### Calculated formation energy and mean nearest-neighbour distance of crystals of space group Pmm2

This table holds calculated formation energy and mean nearest-neighbour distance for 7 crystals of space group Pmm2. The calculations were done in SIESTA at the PW91 level. The mean atomic mass in the table is not a result of the calculations. It follows directly from the formula.

```
crystal,formation energy (eV/atom),mean nearest-neighbour distance (Å),mean atomic mass (u)
MnCoPdPt5,-0.18,2.71,149.46
Ta2SiGe,-0.16,2.70,115.65
NbNi6Mo,-0.22,2.51,67.63
Zr3Si5Ge8,0.21,2.48,62.20
LiHf2InO6,-2.66,2.03,57.47
LiHf2GaO6,-2.56,2.01,52.96
LiHf2AlO6,-2.95,1.98,48.69
```

On the whole, a higher formation energy goes together with a higher mean atomic mass in this table. Compare Zr3Si5Ge8 with MnCoPdPt5. The formation energy of Zr3Si5Ge8 is higher (0.21 eV/atom against -0.18 eV/atom), while its mean atomic mass is lower (62.20 u against 149.46 u), contrary to the tendency. No crystal in the table exceeds the formation energy of Zr3Si5Ge8, which is 0.21 eV/atom, and none falls below that of LiHf2AlO6, which is -2.95 eV/atom. The mean formation energy is -2.72 eV/atom for the 3 crystals that contain oxygen and -0.09 eV/atom for all others.